# Band gaps of crystals that contain tellurium

The band gaps of 9 crystals that contain tellurium were calculated with HSE06. The program was VASP. The results are in the table. Before these calculations, the structures had been relaxed with LDA. The mean atomic mass is not a calculated result. It follows from the formula.

```
crystal             mean atomic mass (u)  band gap (eV)
Hg3Te2Se (P3m1)                    156.0          0.000
KTlTeCl6 (R-3m)                     64.9          3.062
Li5AlTeN2 (P4/mmm)                  24.1          1.318
HgTe (zinc blende)                 164.1          0.000
MnTe (NiAs type)                    91.3          0.000
KTlTeCl6 (F-43m)                    64.9          3.075
MoTe3O12 (Im-3m)                    41.9          2.030
InCuTe2 (I-42d)                    108.4          1.082
K5TeCl3 (P-62m)                     47.7          1.269
```

Take the 3 crystals that contain potassium. Their band gap is 2.469 eV on average. The remaining crystals average 0.738 eV. As a rule, the band gap is smaller in the crystals whose mean atomic mass is higher. The rule is not strict. KTlTeCl6 (F-43m) has a higher mean atomic mass than Li5AlTeN2 (64.9 u against 24.1 u). Yet its band gap is larger: 3.075 eV against 1.318 eV.